**Crystals that contain tellurium, maximum atomic spin moment and mean nearest-neighbour distance**

I ran PBE+D3(BJ) calculations in the unnamed code for 15 crystals that contain tellurium, and the table collects their maximum atomic spin moment and mean nearest-neighbour distance. The mean atomic mass column comes from the chemical formula alone.

| crystal | structure | max. spin moment of an atom (μB) | mean atomic mass (u) | mean nearest-neighbour distance (Å) |
|---|---|---|---|---|
| MnBi2Te4 | R-3m | 4.3 | 140 | 2.9733 |
| LaNdTe6 | Amm2 | 3.2 | 131 | 3.1456 |
| LaVTe2Se2 | P-6m2 | 1.9 | 100 | 2.8609 |
| VSnTe4 | P3m1 | 1.6 | 113 | 2.8324 |
| ZrHf2VTe8 | P-3m1 | 1.4 | 127 | 2.8312 |
| ScVTe2Se2 | P-6m2 | 1.0 | 85 | 2.6879 |
| Ta3VTe8 | P3m1 | 0.8 | 135 | 2.7598 |
| V2TeSeS2 | P3m1 | 0.8 | 62 | 2.4343 |
| VTe2 | CdI2 type | 0.8 | 102 | 2.6759 |
| VReTe2S2 | P-6m2 | 0.7 | 93 | 2.5313 |
| LaCeTe6 | Amm2 | 0.7 | 131 | 3.1587 |
| V2TeS3 | P3m1 | 0.7 | 54 | 2.4000 |
| VMoTe2S2 | P3m1 | 0.6 | 78 | 2.4843 |
| VWTe2S2 | P3m1 | 0.6 | 92 | 2.4883 |
| TiTeS | P-6m2 | 0.2 | 69 | 2.6061 |

Maximum atomic spin moment ranges from 0.2 μB for TiTeS up to 4.3 μB for MnBi2Te4. Sorting by mean nearest-neighbour distance puts the crystals roughly, but not exactly, in order of rising maximum atomic spin moment. LaCeTe6 does not fit the trend. Compared with ZrHf2VTe8, its mean nearest-neighbour distance is larger (3.1587 Å against 2.8312 Å), while its maximum atomic spin moment is smaller (0.7 μB against 1.4 μB). For LaNdTe6 the mean nearest-neighbour distance is 3.1456 Å and for LaCeTe6 it is 3.1587 Å, nearly the same, while the maximum atomic spin moment is 3.2 μB for LaNdTe6 and 0.7 μB for LaCeTe6. These calculations say nothing about whether every crystal listed here can actually be made, and some are known only on paper.